# Computed volume per atom and density for crystals of space group Pmc2_1

Each row of the table is one of 9 crystals of space group Pmc2_1. The columns give the volume per atom and density. These are results of optB88-vdW calculations in CP2K 2026.2.

```
crystal   volume per atom (Å³)  density (g/cm³)
PdRuGe2                  16.21             9.03
Ge2SeS                   23.96             4.44
WMoP2I2                  23.77             6.94
AgBS2                    19.83             3.83
PdPtSi2                  15.52             9.57
PdIrGe2                  16.71            11.03
PdPtGe2                  17.24            10.76
AuBS2                    20.27             5.57
ReMoP2I2                 23.75             6.97
```

The largest volume per atom in the table belongs to Ge2SeS, at 23.96 Å³. The smallest belongs to PdPtSi2, at 15.52 Å³. Crystals with a larger volume per atom mostly have a lower density. An exception is WMoP2I2. Its volume per atom of 23.77 Å³ is larger than the 19.83 Å³ of AgBS2. Its density of 6.94 g/cm³ is higher than the 3.83 g/cm³ of AgBS2. The atoms of WMoP2I2 take up more room than those of AgBS2. Yet WMoP2I2 has the higher density. The reason is the mean atomic mass: 99.26 u for WMoP2I2, 45.70 u for AgBS2. The heavier atoms more than make up for the extra volume. 4 crystals in the table contain palladium. Their mean volume per atom is 16.42 Å³. The mean for the others is 22.32 Å³.